**Calculated net spin moments per atom for crystals that contain tantalum**

Calculated values of the net spin moments per atom for 10 crystals that contain tantalum are collected in the table. The calculations used revTPSS in VASP. Structures were not relaxed with the method used here but earlier, with PBEsol. One column is not a calculated result: the mean atomic mass, which is fixed by the formula.

```
crystal               net moment per atom (μB)  mean atomic mass (u)
NaLaTaFeO6 (F-43m)                       0.100                 49.47
Ta3VC2 (P6_3/mmc)                        0.278                102.97
DyTaO4 (P2/c)                            0.833                 67.91
TaVO4 (I4_1md)                           0.333                 49.31
TaMn2B6 (P6/mmm)                         0.383                 39.52
TaVO4 (Cmc2_1)                           0.333                 49.31
NaLaTaRuO6 (F-43m)                       0.102                 53.99
Ta4CoNi (P4/mmm)                         0.213                140.24
Ba2TaFeO6 (P4/mmm)                       0.428                 60.74
Ta2Co (antifluorite)                     0.323                140.28
```

At the top of the range of net spin moment per atom is DyTaO4 with 0.833 μB. At the bottom is NaLaTaFeO6 with 0.100 μB. For these crystals, the mean atomic mass does not follow the net spin moment per atom in any clear way.